Below are 17 crystals that contain silicon. For each one the formation energy and Fermi velocity were calculated with revTPSS, using VASP.

```
crystal                formation energy (eV/atom)  mean Fermi velocity (×10⁵ m/s)
PtRhSi (half-Heusler)                      -0.783                           9.158
PdPtSi (half-Heusler)                      -0.665                           6.314
PtIrSi (half-Heusler)                      -0.654                          10.860
HfTaSiC (R3m)                              -0.649                           4.665
ZrTiSiGe (Pmmm)                            -0.628                           4.316
Ti2SiGe (C2/m)                             -0.620                           3.883
HfVSiC (R3m)                               -0.595                           3.287
CoPtSi (half-Heusler)                      -0.506                           6.294
HfMoSiC (R3m)                              -0.484                           3.683
Fe2CoSi (F-43m)                            -0.459                           4.580
ZrTaSiGe (Pmmm)                            -0.448                           5.937
HfWSiC (R3m)                               -0.397                           3.896
PtSi (CsCl type)                           -0.317                          10.158
PtSi (zinc blende)                         -0.216                           9.717
MoSiN2 (P4/mmm)                             0.134                           5.966
SiGe (NiAs type)                            0.266                          10.901
CdSiN2 (R-3m)                               0.469                           2.404
```

In this table, knowing the formation energy does not tell us much about the Fermi velocity. On average, the Fermi velocity is 8.750 ×10⁵ m/s for the crystals that contain platinum, of which there are 6. It is 4.865 ×10⁵ m/s for the rest.

Of all the crystals, SiGe has the highest Fermi velocity. It is 10.901 ×10⁵ m/s. At the other end stands CdSiN2, with 2.404 ×10⁵ m/s. The formation energy of PtIrSi is -0.654 eV/atom, close to the -0.649 eV/atom of HfTaSiC. The Fermi velocity, however, is 10.860 ×10⁵ m/s for PtIrSi and 4.665 ×10⁵ m/s for HfTaSiC.